Listed are 6 germanium-doped crystals together with their maximum atomic spin moment and gap between filled and empty levels. The values were calculated in VASP 6.6.1 with PBE. Relaxation of the crystal structures had been carried out beforehand with PBEsol.

\begin{tabular}{lrrrr}
\hline
crystal & crystal structure & defect & max. spin moment of an atom (μB) & gap between filled and empty levels (eV) \\
\hline
Al3GaO6 & R3 & Ge-doped, cell of 40 atoms & 0.338 & 0.08 \\
AlPO4 & I-4 & Ge-doped, cell of 30 atoms & 0.311 & 0.38 \\
VZn2BAs4 & I-4 & Ge-doped, cell of 32 atoms & 0.306 & 0.00 \\
ScAlBi2O6 & R3 & Ge-doped, cell of 30 atoms & 0.297 & 0.29 \\
AlN & wurtzite & Ge-doped, +2.4\% biaxial strain in the (0001) plane, cell of 48 atoms & 0.279 & 0.30 \\
K4HgAsP & R3m & Ge-doped, cell of 28 atoms & 0.235 & 0.00 \\
\hline
\end{tabular}

The values of the gap between filled and empty levels and of the maximum atomic spin moment appear largely unrelated in the present selection. A mean gap between filled and empty levels of 0.25 eV is found for the 3 entries that contain oxygen, compared with 0.10 eV for the rest of the table.